The table lists the Young's modulus, mean nearest-neighbour distance and elastic constant C13 of 15 crystals that contain oxygen, calculated with SevenNet-0 in SevenNet 0.13.0.

| crystal | Young's modulus (GPa) | mean nearest-neighbour distance (Å) | C13 (GPa) |
|---|---|---|---|
| Sc2Zn2O5 (P6_3/mmc) | 130.57 | 2.02 | 81 |
| Ca2SO (P4/mmm) | 110.79 | 2.67 | 30 |
| Zr2CO (P6_3/mmc) | 197.78 | 2.31 | 129 |
| YSc2AlO6 (P-6m2) | 141.27 | 2.03 | 98 |
| Zr4C3O (R-3m) | 269.82 | 2.29 | 158 |
| Hf2GeO6 (P-3m1) | 233.45 | 2.09 | 170 |
| HfTiCO (R3m) | 150.41 | 2.19 | 125 |
| Ba2InAgO4 (P4/mmm) | 62.43 | 2.27 | 40 |
| Zr3NbO8 (R-3m) | 232.27 | 2.20 | 179 |
| Li4TaNb2BiO12 (R3) | 141.41 | 1.97 | 61 |
| AlInO3 (R3c) | 208.96 | 1.95 | 87 |
| AlGaIn2O6 (P-6m2) | 185.50 | 1.99 | 127 |
| RbZn2BCl2O3 (R32) | 27.50 | 1.93 | 15 |
| LuAlO3 (R3m) | 213.74 | 1.94 | 143 |
| GdLuO3 (P3m1) | 90.79 | 2.26 | 99 |

Range of the elastic constant C13: from 15 GPa for RbZn2BCl2O3 to 179 GPa for Zr3NbO8. The Young's modulus tends to be higher where the elastic constant C13 is higher. GdLuO3 and Li4TaNb2BiO12 go against this. GdLuO3 has the higher elastic constant C13 (99 GPa against 61 GPa), yet its Young's modulus is lower: 90.79 GPa against 141.41 GPa. Likewise, HfTiCO has a higher elastic constant C13 than AlInO3 (125 GPa compared with 87 GPa), whereas its Young's modulus is lower (150.41 GPa compared with 208.96 GPa).